# Band gaps of crystals of space group C2

We calculate the band gaps of 10 crystals of space group C2. We use optB88-vdW and run the calculations in SIESTA 5.4.2. The table below shows the results. We take the structures as relaxed with PBE. No calculation gives the mean atomic mass. We take it from the formula.

| crystal | mean atomic mass (u) | band gap (eV) |
|---|---|---|
| LaYNb2O8 | 45.1 | 3.66 |
| Ca2WMoO8 | 40.7 | 3.13 |
| Si2TeS3 | 46.7 | 2.20 |
| Ge3SeS5 | 50.8 | 1.94 |
| Ge2TeS3 | 61.5 | 1.55 |
| ZrSnSe2S2 | 72.0 | 0.95 |
| Al8CoCu3 | 38.8 | 0.00 |
| Al8Cu3Rh | 42.5 | 0.00 |
| Al8NiCu3 | 38.8 | 0.00 |
| Al8Cu3Ir | 49.9 | 0.00 |

The 4 crystals that contain copper have a mean band gap of 0.00 eV. The others have a mean of 2.24 eV. We find no clear link between the band gap and the mean atomic mass in these crystals.